The table below lists the mean nearest-neighbour distance, effective hole mass and effective electron mass of 11 crystals of 5 elements. I calculated all values with WC in SIESTA.

\begin{tabular}{lrrr}
\hline
crystal & mean nearest-neighbour distance (Å) & hole mass (mₑ) & electron mass (mₑ) \\
\hline
ZrTiSi2N4O2 (P1) & 1.72 & 1.8 & 2.422 \\
ScAlGaBiO6 (R3) & 1.99 & 1.6 & 0.654 \\
ScAlGaInS6 (R3) & 2.45 & 1.1 & 0.504 \\
Zr2HfTiS6O2 (C2) & 2.21 & 0.7 & 0.381 \\
Li3AlGa2SO5 (P1) & 1.99 & 1.0 & 0.378 \\
MgHgSi2S5O (P1) & 2.18 & 0.7 & 0.193 \\
MgZn2CdSeS3 (Cm) & 2.39 & 0.4 & 0.163 \\
MgZn2CdTe3Se (Pm) & 2.61 & 0.5 & 0.098 \\
Mg2ZnAl3Sb3Te3 (Cm) & 2.69 & 0.2 & 0.096 \\
MgZn2Al3Sb3Te3 (Cm) & 2.67 & 0.2 & 0.092 \\
ZnCd3TeSeS2 (Pm) & 2.49 & 0.2 & 0.085 \\
\hline
\end{tabular}

I see a tendency for effective hole mass and mean nearest-neighbour distance to move in opposite directions, with some exceptions. Not every pair fits. The mean nearest-neighbour distance of ScAlGaInS6 is larger than that of MgHgSi2S5O (2.45 Å against 2.18 Å), although the effective hole mass of ScAlGaInS6 is larger (1.1 mₑ against 0.7 mₑ). No crystal in the table has a mean nearest-neighbour distance above that of Mg2ZnAl3Sb3Te3 (2.69 Å) or below that of ZrTiSi2N4O2 (1.72 Å).